Mean nearest-neighbour distance and density across a set of crystals that contain titanium

The workflow computed mean nearest-neighbour distance and density for 16 crystals that contain titanium. It used r2SCAN as the method and VASP 6.6.1 as the program. The results are collected in the following table. These calculations do not show whether all of the crystals can be made. Some of them exist only on paper.

\begin{tabular}{lrrr}
\hline
crystal & structure & mean nearest-neighbour distance (Å) & density (g/cm³) \\
\hline
KTiO3 & P4mm & 2.02 & 3.01 \\
Ti2Al3Co & P4mm & 2.60 & 4.49 \\
Ti2O3 & R-3c & 2.01 & 4.61 \\
LuScTi2O7 & C2/m & 1.89 & 4.71 \\
Ti2Si3Ge & Aem2 & 2.62 & 4.79 \\
Sc2TiInO6 & R3 & 2.06 & 4.91 \\
ZrTiSi2 & Pmn2\_1 & 2.53 & 5.00 \\
ZrTi2VSi6Ge2 & C2 & 2.54 & 5.19 \\
Zr3TiO8 & Pmmm & 2.14 & 5.88 \\
ZrTi2VN4 & P4/mmm & 2.07 & 6.03 \\
TiNbCN & P4/mmm & 2.18 & 6.64 \\
TiV3Co8 & P-4m2 & 2.45 & 7.77 \\
TiW3Si8 & Immm & 2.61 & 8.43 \\
TiTaVC3 & Imm2 & 2.14 & 8.62 \\
Hf3TiB4 & Cmmm & 2.35 & 9.67 \\
Ti2VW3N6 & Imm2 & 2.13 & 11.16 \\
\hline
\end{tabular}

For Ti2VW3N6, the density is 11.16 g/cm³. No other crystal in the table reaches this value. At the other end, KTiO3 has the lowest density, 3.01 g/cm³. Knowing the density of a crystal in this table says little about its mean nearest-neighbour distance.